## The substitution energy, distance to the site's neighbours and change in volume per atom of calcium-doped crystals from calculation

The following table gives 10 calcium-doped crystals together with their substitution energy, distance to the site's neighbours and change in volume per atom, as obtained from MACE-MPA-0 calculations run in MACE 0.3.16.

| crystal | crystal structure | defect | substitution energy (eV) | mean distance to neighbours (Å) | change in volume (%) |
|---|---|---|---|---|---|
| BaSi2 | P6/mmm | Ca-doped, cell of 36 atoms | 0.2 | 3.394 | -1.334 |
| Y3ScCu4 | Im-3m | Ca-doped, cell of 32 atoms | 0.1 | 3.168 | 1.321 |
| SrZrAg2Te4 | Cmm2 | Ca-doped, cell of 32 atoms | -2.9 | 3.151 | -3.183 |
| Sr2ZrTiO6 | I4/m | Ca-doped, cell of 30 atoms | 0.2 | 2.845 | -0.929 |
| SnS2 | I4_1/amd | Ca-doped, cell of 24 atoms | -1.5 | 2.834 | 5.633 |
| MgSe | wurtzite | Ca-doped, cell of 36 atoms | -0.9 | 2.807 | 1.532 |
| SnS | Pnma | Ca-doped, cell of 32 atoms | -2.7 | 2.780 | -0.117 |
| SrLu2O4 | Cmcm | Ca-doped, cell of 28 atoms | -0.1 | 2.532 | -1.305 |
| YSc2InN4 | I-4m2 | Ca-doped, cell of 32 atoms | 2.0 | 2.391 | -0.065 |
| NaHF2 | R-3m | Ca-doped, cell of 32 atoms | -1.8 | 2.284 | -1.046 |

In this table the change in volume per atom and the distance to the site's neighbours show no clear relation to each other. The distance to the site's neighbours ranges from 2.284 Å for Ca-doped NaHF2 up to 3.394 Å for Ca-doped BaSi2.

The defect energies in this report are for neutral defects, with atoms exchanged with the pure elements.